Results for crystals of three elements: volume per atom and density

Using MACE 0.3.16 with MACE-MPA-0+D3(BJ), we obtained the volume per atom and density of 13 crystals of three elements, listed in the table below. Mean atomic masses are taken from the formulas and do not depend on the calculations.

```
crystal    structure  mean atomic mass (u)  volume per atom (Å³)  density (g/cm³)
Cd8Te5Se3         Pm                 110.9                  32.7             5.64
CdHgS2           R3m                  94.3                  25.7             6.09
Hg6Si2O7        C2/m                  91.4                  17.3             8.79
LaLuO3        P2_1/m                  72.4                  14.3             8.42
YInN2       I4_1/amd                  57.9                  13.6             7.07
VAg3O4         I-42m                  54.8                  15.6             5.82
LiTaN2          R-3m                  54.0                  12.5             7.17
Ga3InN4           Cm                  47.5                  12.4             6.38
Zr2N2O            Cm                  45.3                  12.3             6.13
Sc3GaN4         Cmmm                  32.6                  10.8             5.02
SiGeO4        I4_1md                  27.5                   8.7             5.22
TiVO4         Pmn2_1                  27.1                  11.5             3.93
LiAlS2         P-4m2                  24.5                  19.2             2.12
```

No crystal in the table exceeds the volume per atom of Cd8Te5Se3, and none falls below that of SiGeO4. The table shows a tendency for the volume per atom to rise along with the mean atomic mass. Compare LiTaN2 and LiAlS2: the mean atomic mass is 54.0 u for LiTaN2 and 24.5 u for LiAlS2, while the volume per atom is 12.5 Å³ and 19.2 Å³. Against the tendency, the volume per atom of LiTaN2 is smaller.